### Computed densities of states near the Fermi level of crystals of space group Amm2

The densities of states near the Fermi level of 12 crystals of space group Amm2 were determined by PBE calculations in CP2K 2026.2 and are presented below. The crystal structures were relaxed beforehand with PBEsol. The mean atomic mass is not a computed quantity but follows directly from the chemical formula.

| crystal | mean atomic mass (u) | DOS within 0.2 eV of the Fermi level (states/eV per atom) |
|---|---|---|
| Zr2HfVN2 | 73 | 0.520 |
| CoPd5Si2Ge | 80 | 0.454 |
| Hf3TiN2 | 102 | 0.438 |
| TiNbSi4 | 42 | 0.407 |
| Zr3Ru2WSi3 | 83 | 0.383 |
| Zr3HfCN3 | 63 | 0.260 |
| Si3Ge2PbC2 | 58 | 0.243 |
| ZnAl4Ag2Pd | 62 | 0.237 |
| Ga3SbN4 | 48 | 0.236 |
| Li4SiPbP4 | 39 | 0.220 |
| Li4SiSnP4 | 30 | 0.218 |
| Li4SiGeP4 | 25 | 0.205 |

Of all entries, Zr2HfVN2 shows the highest density of states near the Fermi level, 0.520 states/eV per atom, whereas the density of states near the Fermi level of Li4SiGeP4, 0.205 states/eV per atom, is the lowest. With some exceptions, the crystals with a higher mean atomic mass also show a higher density of states near the Fermi level. One departure from the trend concerns ZnAl4Ag2Pd and TiNbSi4: the mean atomic mass of ZnAl4Ag2Pd is higher (62 u versus 42 u), yet its density of states near the Fermi level (0.237 states/eV per atom) is lower than that of TiNbSi4 (0.407 states/eV per atom).